Data set of sheets that contain sulfur with effective electron mass, band gap and energy above the bulk

With r2SCAN+D3(BJ) in GPAW, the effective electron mass, band gap and energy above the bulk were calculated for 9 sheets that contain sulfur. The table collects the results.

```
crystal           form  electron mass (mₑ)  band gap (eV)  energy above the bulk (J/m²)
WS2       single layer               0.298           1.97                         0.448
SiS2          4 layers               0.274           1.95                         0.304
W3MoS8    single layer               0.353           1.88                         0.446
MoS2      single layer               0.439           1.75                         0.440
Mo2SeS3   single layer               0.473           1.71                         0.435
ZrS2      single layer               0.521           1.54                         0.332
Hf3SeS5       3 layers               0.459           1.41                         0.335
Hf2TiS6       2 layers               0.585           0.85                         0.363
W2TeSe2S      2 layers               0.434           0.81                         0.488
```

Crystals with a larger band gap mostly have a smaller effective electron mass, though not every pair follows this. Not every pair follows this. Mo2SeS3 has a larger band gap than W2TeSe2S, 1.71 eV against 0.81 eV, yet its effective electron mass is larger: 0.473 mₑ against 0.434 mₑ.